The values below are density and heat capacity at 300 K of 9 crystals that contain indium, computed with PET-OMAD-S as implemented in UPET 0.3.1.

```
crystal      structure  density (g/cm³)  isobaric heat capacity at 300 K (J/(K·mol of atoms))
GaInBP3           P3m1             4.27                                                  21.0
AlIn3Sb4         I-42m             5.39                                                  23.9
GaIn2P3          I-4m2             4.61                                                  22.5
Sc3In       Cu3Au type             4.68                                                  24.8
Na3ScIn2S6        C2/m             3.63                                                  23.9
In2SbAs            R3m             5.64                                                  24.1
InNi         CsCl type             9.66                                                  25.3
AlInP2           P-4m2             3.72                                                  21.8
ScAlIn2         P4/mmm             6.17                                                  24.4
```

Crystals with a higher heat capacity at 300 K mostly have a higher density as well, though not without exception. Against this tendency, Sc3In combines a higher heat capacity at 300 K than In2SbAs (24.8 J/(K·mol of atoms) against 24.1 J/(K·mol of atoms)) with a density that is lower (4.68 g/cm³ against 5.64 g/cm³). For the 3 crystals that contain phosphorus, the mean density comes to 4.20 g/cm³. The remaining crystals average 5.86 g/cm³.